Films with (100) faces that contain antimony: ionisation energy, band gap and mean nearest-neighbour distance

For 10 films with (100) faces that contain antimony, the table gives the ionisation energy, band gap and mean nearest-neighbour distance calculated with PBE in VASP.

```
crystal           crystal structure    film  ionisation energy (eV)  band gap (eV)  mean nearest-neighbour distance (Å)
Li2AgSb(100)                   Cmcm   4.0 Å                     3.0           0.20                                2.661
In5Sb4As(100)                 I-4m2   7.0 Å                     4.6           0.31                                2.815
LaZnSbO(100)                 P4/nmm   8.5 Å                     3.0           0.51                                2.472
Al3Ga2Sb4As(100)               Imm2   8.7 Å                     4.7           0.60                                2.622
Al3Ga2InSb6(100)                 C2  13.3 Å                     4.7           0.72                                2.698
In3Sb2As(100)                  Imm2   9.2 Å                     4.7           0.73                                2.734
In3SbAs2(100)                  Imm2   8.9 Å                     4.8           0.75                                2.697
Al4InSb5(100)                  Imm2   8.9 Å                     4.8           0.83                                2.702
KMgSb(100)                   P4/nmm  14.5 Å                     3.6           0.99                                3.108
Na2BiSbO4(100)                   C2   5.9 Å                     5.4           2.09                                2.106
```

Where the band gap is larger, the ionisation energy tends to be higher too. KMgSb(100) and Al3Ga2Sb4As(100) go against this tendency. The band gap of KMgSb(100) is larger (0.99 eV against 0.60 eV), but its ionisation energy is lower (3.6 eV against 4.7 eV). Of all entries, Na2BiSbO4(100) has the largest band gap, at 2.09 eV, and Li2AgSb(100) the smallest, at 0.20 eV.